For 8 crystals of space group Fm-3m that contain oxygen we have calculated the lattice parameter a, density and formation energy with SevenNet-l3i5+D3(BJ), and the runs were done in SevenNet 0.13.0. The results are tabulated below.

```
crystal     a (Å)  density (g/cm³)  formation energy (eV/atom)
Na6AgAuO2  9.1793            4.077                     −0.7743
Sr2ZrTiO6  8.0867            5.154                     −3.2541
Ba2ZrTiO6  8.2316            6.070                     −3.2543
Ba2YSbO6   8.4765            6.340                     −2.7907
Ba2ZrSnO6  8.3875            6.535                     −2.8470
Ba2LuSbO6  8.3763            7.543                     −2.8401
Ba2TaGaO6  8.1037            7.755                     −2.8111
SrHf2PbO6  8.2552            8.829                     −3.0333
```

The largest lattice parameter a in the table belongs to Na6AgAuO2 (9.1793 Å), and the smallest to Sr2ZrTiO6 (8.0867 Å). By and large, the lattice parameter a rises with the formation energy. Crystals whose formation energy is higher tend to have a lattice parameter a that is larger. It does not hold for Ba2TaGaO6 against Ba2ZrSnO6: formation energy −2.8111 eV/atom against −2.8470 eV/atom, but lattice parameter an 8.1037 Å against 8.3875 Å, so the lattice parameter a of Ba2TaGaO6 is smaller. Calculations of this kind do not show whether all of these crystals can be made, and some exist only on paper.